**Films with (10-10) faces: surface energy, mean nearest-neighbour distance and work function**

The surface energy, mean nearest-neighbour distance and work function given here for 13 films with (10-10) faces were calculated, with PBEsol as the method and the unnamed code as the code.

| crystal | crystal structure | film | surface energy (J/m²) | mean nearest-neighbour distance (Å) | work function (eV) |
|---|---|---|---|---|---|
| Si3Ge6SnPb2(10-10) | P31m | 18.7 Å | 0.6 | 2.50 | 4.0 |
| ZrTi2N3(10-10) | P-3m1 | 8.0 Å | 2.9 | 2.02 | 4.1 |
| ZrReSi(10-10) | P-62m | 12.0 Å | 3.0 | 2.56 | 4.1 |
| Sn3Te2Se(10-10) | P-3m1 | 3.8 Å | 0.5 | 2.86 | 4.4 |
| CrFe2(10-10) | P-3m1 | 13.7 Å | 3.3 | 2.37 | 4.6 |
| GeSn2C(10-10) | P6_3mc | 16.9 Å | 0.4 | 2.31 | 4.6 |
| Pd3PtTe4(10-10) | P-3m1 | 10.8 Å | 0.6 | 2.73 | 4.7 |
| MoN(10-10) | P6_3/mmc | 9.8 Å | 2.3 | 2.11 | 4.9 |
| Ni3C(10-10) | R-3c | 6.5 Å | 2.5 | 1.82 | 4.9 |
| Ni(10-10) | hcp | 4.2 Å | 2.4 | 2.39 | 5.1 |
| Ir3W(10-10) | P6_3/mmc | 14.3 Å | 3.4 | 2.67 | 5.1 |
| CoS(10-10) | NiAs type | 14.3 Å | 0.7 | 2.24 | 5.2 |
| MgGeN2(10-10) | R-3m | 3.4 Å | 2.4 | 1.98 | 5.4 |

We see no clear connection between the mean nearest-neighbour distance and the surface energy among these crystals. The surface energy ranges from 0.4 J/m² for GeSn2C(10-10) to 3.4 J/m² for Ir3W(10-10).